### Exercise: maximum zone-centre phonon frequency without LO shift and mean nearest-neighbour distance of crystals that contain tellurium

Below are 10 crystals that contain tellurium. Their maximum zone-centre phonon frequency without LO shift and mean nearest-neighbour distance were computed at the PET-MAD-S 1.6 level with UPET 0.3.1.

| crystal | max. phonon at Γ, no LO shift (cm⁻¹) | mean nearest-neighbour distance (Å) |
|---|---|---|
| V3Au2TeS6 (P-62m) | 465.2 | 2.37 |
| Mg4HgTe5 (R3m) | 286.4 | 2.80 |
| Zn3Te2Se (P3m1) | 213.7 | 2.55 |
| TiSn3TeS7 (R3m) | 330.2 | 2.54 |
| In3AuSb2Te2 (P-4m2) | 177.1 | 2.79 |
| TeSO6 (R-3) | 815.4 | 1.70 |
| Ge2BiSb3Te8 (C222) | 152.4 | 3.00 |
| Cd3Te2Se (I-4m2) | 164.3 | 2.76 |
| Hg5Te4S (R3m) | 237.7 | 2.76 |
| InGe4Bi3Te10 (Pm) | 167.0 | 2.84 |

For TeSO6 the maximum zone-centre phonon frequency without LO shift is 815.4 cm⁻¹, the highest value in the table. For Ge2BiSb3Te8 it is 152.4 cm⁻¹, the lowest value. The mean nearest-neighbour distance and the maximum zone-centre phonon frequency without LO shift are roughly opposed here. A larger mean nearest-neighbour distance generally comes with a lower maximum zone-centre phonon frequency without LO shift. An exception to the trend: Mg4HgTe5 has a larger mean nearest-neighbour distance than Cd3Te2Se (2.80 Å against 2.76 Å), but a higher maximum zone-centre phonon frequency without LO shift (286.4 cm⁻¹ against 164.3 cm⁻¹). Some crystals here contain sulfur, namely 4 of them. Their maximum zone-centre phonon frequency without LO shift averages 462.1 cm⁻¹. The rest average 193.5 cm⁻¹.